## Band gaps for a set of crystals that contain sulfur

Calculations with HSE06+D3(BJ), carried out in the unnamed code, give the band gaps of the 7 crystals that contain sulfur listed below. Structural relaxation had already been done with PBEsol, and the calculations use those structures. The mean atomic mass follows from the chemical formula alone and is not a result of the calculations.

| crystal | structure | band gap (eV) | mean atomic mass (u) |
|---|---|---|---|
| Hg6SeS5 | P-4m2 | 0.30 | 120 |
| Cd4HgS5 | Imm2 | 1.76 | 81 |
| Cd6SeS5 | P-4m2 | 2.00 | 76 |
| K4Se5S | Cm | 1.59 | 58 |
| Zn6SeS5 | P-4m2 | 3.17 | 53 |
| TiCdCu2S4 | I-42m | 1.78 | 52 |
| K2S3 | Cmc2_1 | 2.37 | 35 |

Where the mean atomic mass is higher, the band gap is mostly smaller. For Cd4HgS5 and K4Se5S the tendency does not hold. With 81 u, the mean atomic mass of Cd4HgS5 is higher than the 58 u of K4Se5S, yet its band gap, 1.76 eV, is larger than 1.59 eV. Each step of the series Zn6SeS5 3.17 eV, Cd6SeS5 2.00 eV, Hg6SeS5 0.30 eV, in which one element is exchanged for the next heavier member of its group, brings a drop in band gap.